## Calculated distance to the site's neighbours and change in volume per atom of point defects in crystals that contain arsenic

The table lists the distance to the site's neighbours and change in volume per atom of 20 point defects in crystals that contain arsenic, calculated with CHGNet 0.3.0 in the chgnet package.

| crystal | crystal structure | defect | mean distance to neighbours (Å) | change in volume (%) |
|---|---|---|---|---|
| In5As2P3 | Cm | 25% Si | 2.546 | -0.962 |
| BaRu2As2 | I4/mmm | 25% Zn | 2.586 | -0.726 |
| GaIn2As2P | P3m1 | Mg-doped, cell of 24 atoms | 2.587 | -0.305 |
| Al2AsP | R3m | S-doped, +1.2% biaxial strain in the (0001) plane, cell of 28 atoms | 2.443 | -0.242 |
| Al2Ga2As3P | Pm | 8.33% Si | 2.444 | 0.023 |
| In5AsP4 | R3m | Si-doped, cell of 40 atoms | 2.549 | 0.030 |
| In7As4P3 | R3 | Si-doped, cell of 28 atoms | 2.542 | 0.065 |
| Ga3AlAs4 | Amm2 | 16.7% Ge | 2.508 | 0.324 |
| Al3Ga2As5 | R3m | Ge-doped, cell of 30 atoms | 2.518 | 0.411 |
| Al4SbAsP2 | Pm | 8.33% Si | 2.494 | 0.727 |
| Al3Ga3As5P | P3m1 | 6.67% Sn | 2.651 | 0.968 |
| Mg2AsCl | P3m1 | 25% Se, −1.2% biaxial strain in the (0001) plane | 2.538 | 1.060 |
| Ga2SbAs | P-4m2 | In-doped, cell of 32 atoms | 2.733 | 1.307 |
| In4As3P | Amm2 | 12.5% Pb | 2.769 | 2.007 |
| AlGa4As5 | Imm2 | Sn-doped, cell of 30 atoms | 2.653 | 2.248 |
| NiIrAs | P4/nmm | 12.5% Cu | 2.602 | 2.814 |
| GaIn3SbAs3 | Pmm2 | 16.7% Te, +1% biaxial strain in the (001) plane | 2.882 | 3.376 |
| Ga2AsN | R3m | 25% Te | 2.707 | 3.408 |
| Al3As2P | P3m1 | 16.7% Sn | 2.687 | 4.361 |
| Al3InAs4 | R3m | 25% Sn | 2.895 | 4.400 |

At 2.895 Å, the distance to the site's neighbours of Al3InAs4 with 25% Sn is the largest in the set. That of S-doped Al2AsP, 2.443 Å, is the smallest. The change in volume per atom is mostly larger where the distance to the site's neighbours is larger, though not in every case. The tendency does not hold for BaRu2As2 with 25% Zn and Al4SbAsP2 with 8.33% Si. The distance to the site's neighbours of BaRu2As2 with 25% Zn is larger, 2.586 Å against 2.494 Å, but its change in volume per atom, -0.726 %, is smaller than that of Al4SbAsP2 with 8.33% Si, 0.727 %. Mg-doped GaIn2As2P and NiIrAs with 12.5% Cu match closely in distance to the site's neighbours (2.587 Å, 2.602 Å) but not in change in volume per atom (-0.305 %, 2.814 %).